Using VASP 6.6.1 at the PBEsol level, we obtain the mean nearest-neighbour distance, band gap and electron affinity of 8 films that contain oxygen, listed in the table.

```
crystal             crystal structure                     film  mean nearest-neighbour distance (Å)  band gap (eV)  electron affinity (eV)
SiO2(0001)                          –    7 Å, O at the surface                               1.5886           3.59                     4.9
ZrHfSO3(010)                        –   10 Å, S at the surface                               2.1692           2.35                     4.6
Mg10Zn3Sn2O15(100)                  –  13 Å, Sn at the surface                               2.0337           0.88                     4.3
AlGa2InO6(100)                      –  12 Å, In at the surface                               1.8663           2.37                     4.3
HfTiO4(100)                        C2                    4.9 Å                               1.8610           3.84                     4.2
MgZn3O4(010)                       Cm                    6.5 Å                               1.9050           1.79                     4.1
Gd2O3(0001)                     P-3m1                   17.5 Å                               2.2995           3.00                     2.9
La2Zn2BiSbO2(100)                   –   8 Å, Bi at the surface                               2.4566           0.24                     2.6
```

The band gap is largest for HfTiO4(100), at 3.84 eV, and smallest for La2Zn2BiSbO2(100), at 0.24 eV. In most cases a larger mean nearest-neighbour distance comes with a smaller band gap.

A case that does not fit is the comparison of Gd2O3(0001) (mean nearest-neighbour distance 2.2995 Å, band gap 3.00 eV) with MgZn3O4(010) (mean nearest-neighbour distance 1.9050 Å, band gap 1.79 eV), where the larger mean nearest-neighbour distance is accompanied by a larger band gap. Close values of the mean nearest-neighbour distance (1.8663 Å for AlGa2InO6(100), 1.8610 Å for HfTiO4(100)) do not bring close values of the band gap, which are 2.37 eV and 3.84 eV.